Listed below are 15 point defects in crystals that contain silicon with their change in volume per atom and distance to the site's neighbours, as computed with MACE-MPA-0 in MACE 0.3.16.

```
crystal    crystal structure                      defect  change in volume (%)  mean distance to neighbours (Å)
ZnSiN2                Pna2_1  Ga-doped, cell of 32 atoms                  1.35                             1.93
Si5Ge                   P3m1   C-doped, cell of 36 atoms                 -3.12                             2.02
Si3Ge3N8                  Pm  Se-doped, cell of 28 atoms                  3.05                             2.31
Y2AlSi2                 Immm                      25% In                  1.93                             2.74
Si4Ge3Sn5               P3m1                    6.67% Sb                  0.24                             2.72
Si4Ge                     Cm  Bi-doped, cell of 30 atoms                  1.87                             2.65
Zn2SiGeN4                 Pc                     6.25% S                  3.62                             2.25
Si2GeSnO8                 Pm  In-doped, cell of 48 atoms                  0.09                             2.11
SnSiO4                  Cmmm                     12.5% N                  1.05                             2.03
Si7Ge5N16                 P1  Sb-doped, cell of 28 atoms                  2.73                             2.00
Mg4SiGeO8               P3m1                    12.5% Ag                  4.35                             2.36
SiGe15                  P3m1                    2.22% Bi                  1.28                             2.70
Si3N4                  I-43d                     12.5% C                  2.18                             1.80
Ti6AlSiC4              P-6m2   O-doped, cell of 48 atoms                 -0.28                             2.18
NiSi                   P2_13                    12.5% Bi                 11.24                             2.73
```

The values show no systematic dependence of the change in volume per atom on the distance to the site's neighbours. Among the crystals, the 5 that contain nitrogen average 2.06 Å in distance to the site's neighbours, against 2.42 Å for the remainder. Si4Ge3Sn5 with 6.67% Sb and NiSi with 12.5% Bi differ little in distance to the site's neighbours, 2.72 Å compared with 2.73 Å, but considerably in change in volume per atom, 0.24 % compared with 11.24 %.